Mean nearest-neighbour distance, Young's modulus and transverse speed of sound across a set of crystals that contain lithium

We have now calculated the mean nearest-neighbour distance, Young's modulus and transverse speed of sound for 13 crystals that contain lithium, using PBEsol in GPAW 26.7.0, and the results are collected in the table.

| crystal | mean nearest-neighbour distance (Å) | Young's modulus (GPa) | transverse speed of sound (km/s) |
|---|---|---|---|
| Li3NbTeS3 (R3m) | 2.38 | 14.43 | 1.5 |
| KLiSe (P4/nmm) | 2.86 | 40.67 | 2.4 |
| LiGaSeS (Cm) | 2.31 | 42.63 | 2.1 |
| LiMgSb (P6_3mc) | 2.84 | 43.23 | 2.2 |
| NaLi2Sb (P6_3mc) | 2.85 | 43.57 | 2.5 |
| LiCdBi (half-Heusler) | 2.94 | 46.79 | 1.6 |
| LiGa2AgSe4 (I-4) | 2.46 | 46.86 | 1.9 |
| NaLiCu2Se2 (P4mm) | 2.61 | 48.29 | 1.9 |
| Li2CdSiS4 (I-42m) | 2.26 | 48.47 | 2.5 |
| NaLiS2 (C2/m) | 2.39 | 49.88 | 3.1 |
| Li6SbAs (P4/nmm) | 2.71 | 70.40 | 3.1 |
| Li2AlRh (F-43m) | 2.58 | 102.29 | 3.0 |
| LiInSi (half-Heusler) | 2.68 | 102.39 | 3.2 |

Of the crystals in the table, LiCdBi has the largest mean nearest-neighbour distance, at 2.94 Å, and Li2CdSiS4 the smallest, at 2.26 Å. Across these crystals, the mean nearest-neighbour distance does not follow the Young's modulus in any obvious direction. LiGaSeS and LiMgSb have almost the same Young's modulus (42.63 GPa and 43.23 GPa), but their mean nearest-neighbour distance differs clearly, 2.31 Å against 2.84 Å.